# Computed substitution energy and gap between filled and empty levels for point defects in crystals that contain rubidium

Below are substitution energy and gap between filled and empty levels for 8 point defects in crystals that contain rubidium. All numbers come from our own r2SCAN calculations in VASP 6.6.1.

```
crystal     crystal structure                      defect  substitution energy (eV)  gap between filled and empty levels (eV)
Rb2SnBr6                Fm-3m  Ba-doped, cell of 36 atoms                    -1.843                                     0.000
RbSn2AsBr2              P-6m2  Cl-doped, cell of 24 atoms                    -0.292                                     0.194
Rb2TeBr6                Fm-3m  Cs-doped, cell of 36 atoms                    -0.249                                     2.144
RbZn4As3               P4/mmm  Sr-doped, cell of 32 atoms                    -0.220                                     0.000
CsRbH2                 P4/mmm  Ba-doped, cell of 32 atoms                     0.859                                     0.000
Rb2MnF4                I4/mmm  Ni-doped, cell of 28 atoms                     1.867                                     2.111
RbLi2H3                 P-3m1  Zn-doped, cell of 24 atoms                     2.070                                     0.000
RbKIBr                 P4/mmm   S-doped, cell of 32 atoms                     2.550                                     1.119
```

For this set, knowing the substitution energy tells us little about the gap between filled and empty levels.

Defect energies refer to neutral defects, with atoms exchanged with the pure elements.